The table below gives the volume per atom and density of states at the Fermi level of 11 crystals that contain scandium, all calculated with PBE in VASP.

```
crystal	structure	volume per atom (Å³)	DOS at the Fermi level (states/eV per atom)
ScSb	rock salt	25.6	0.174
ScBi	rock salt	27.4	0.191
La3ScAg4	Im-3m	26.2	0.932
ScGaGeSe4	I-4m2	23.2	0.302
La2ScTiO6	I4/m	12.9	0.467
Sc2Zn2P2C	P-6m2	17.2	0.199
Lu3ScAg4	Im-3m	22.0	0.597
ScZn3Ag4	Im-3m	17.4	0.508
ScCd3Ag4	Im-3m	19.8	0.516
ScMn2Sb2	P-3m1	21.5	0.678
LiMg2Sc3In2	P-4m2	22.0	0.814
```

As far as this table goes, knowing the density of states at the Fermi level of a crystal tells you little about its volume per atom. The density of states at the Fermi level is highest for La3ScAg4, at 0.932 states/eV per atom, and lowest for ScSb, at 0.174 states/eV per atom. Split the table into the 4 crystals that contain silver and the rest, and the mean density of states at the Fermi level is 0.638 states/eV per atom in the first group and 0.404 states/eV per atom in the second.

PBE usually gives volumes slightly larger than measured ones, and so densities that are slightly too low.